**Results for crystals that contain tungsten: mean nearest-neighbour distance, density and formation energy**

Entries: 13 crystals that contain tungsten. Columns: mean nearest-neighbour distance, density and formation energy, as calculated with PBE in VASP 6.6.1.

```
crystal      structure  mean nearest-neighbour distance (Å)  density (g/cm³)  formation energy (eV/atom)
TaWMoC3           P3m1                               2.1916             12.8                      −0.109
WMo5N6           P-3m1                               2.1767             10.2                      −0.383
HfW2       cubic Laves                               2.8482             16.4                      −0.169
Ti2WSiC2        P6_3mc                               2.2084              7.7                      −0.638
HfWS4               Pc                               2.4450              7.1                      −0.794
W5N6          P6_3/mcm                               2.1243             14.1                      −0.241
PtWSi             Amm2                               2.4699             15.0                       0.018
NbWO4             Pmmm                               2.0079              8.1                      −2.181
Cs2WCl2F4       P4/mmm                               2.5302              4.5                      −1.771
CoWSi             Pnma                               2.3570             11.9                      −0.387
WGe2            I4/mmm                               2.7043             11.8                       0.078
Hf2W2C3           R-3m                               2.1966             14.1                      −0.258
Ta4WC5            R-3m                               2.2242             14.5                      −0.468
```

WGe2 has the highest formation energy (0.078 eV/atom), NbWO4 the lowest (−2.181 eV/atom). The formation energy and the density tend to rise together, with some exceptions. WGe2 and Ta4WC5 run against this: WGe2 has the higher formation energy (0.078 eV/atom against −0.468 eV/atom), yet its density is lower, 11.8 g/cm³ against 14.5 g/cm³.